Data set of crystals of space group Pm that contain silicon: density and volume per atom

The table below gives density and volume per atom for 15 crystals of space group Pm that contain silicon, calculated with r2SCAN using VASP 6.6.1. No calculation went into the mean atomic mass. It is derived from the formula of each crystal.

| crystal | density (g/cm³) | mean atomic mass (u) | volume per atom (Å³) |
|---|---|---|---|
| Pt4SiSn3 | 12.975 | 145.6 | 18.6 |
| Si2Ge3Pb2C | 6.388 | 87.6 | 22.8 |
| CoPt2RuSi4 | 9.963 | 82.8 | 13.8 |
| W3MoSi7Ge | 9.310 | 76.4 | 13.6 |
| Si2Ge11Sn3 | 5.102 | 75.7 | 24.6 |
| Mo2SiGe3 | 7.917 | 73.0 | 15.3 |
| Ni2Pd2SiGe3 | 8.300 | 72.0 | 14.4 |
| Ni3PtSi2Ge2 | 8.854 | 71.6 | 13.4 |
| Si3Ge11Sn2 | 4.915 | 70.0 | 23.7 |
| K6Au2Si3Ge5 | 3.735 | 67.2 | 29.9 |
| Si4Sn3C | 4.541 | 60.1 | 22.0 |
| Hf2SiPbO8 | 8.589 | 60.0 | 11.6 |
| Si4GeSn2C5 | 5.042 | 40.2 | 13.2 |
| Ti3NiSi4 | 4.641 | 39.3 | 14.1 |
| Si2SnN4 | 4.493 | 33.0 | 12.2 |

As a rule, the density is higher where the mean atomic mass is higher. This is a tendency, not a strict law. Si2Ge3Pb2C and Ni3PtSi2Ge2 are an example where the tendency fails: the mean atomic mass of Si2Ge3Pb2C is higher (87.6 u against 71.6 u), and still its density, 6.388 g/cm³, is lower than the 8.854 g/cm³ found for Ni3PtSi2Ge2. Si2Ge3Pb2C has the heavier atoms, yet it is less dense than Ni3PtSi2Ge2. The reason is that its atoms take up more room: 22.8 Å³ per atom against 13.4 Å³. Si4Sn3C (60.1 u) and Hf2SiPbO8 (60.0 u) are close in mean atomic mass, but their densities differ clearly, at 4.541 g/cm³ and 8.589 g/cm³.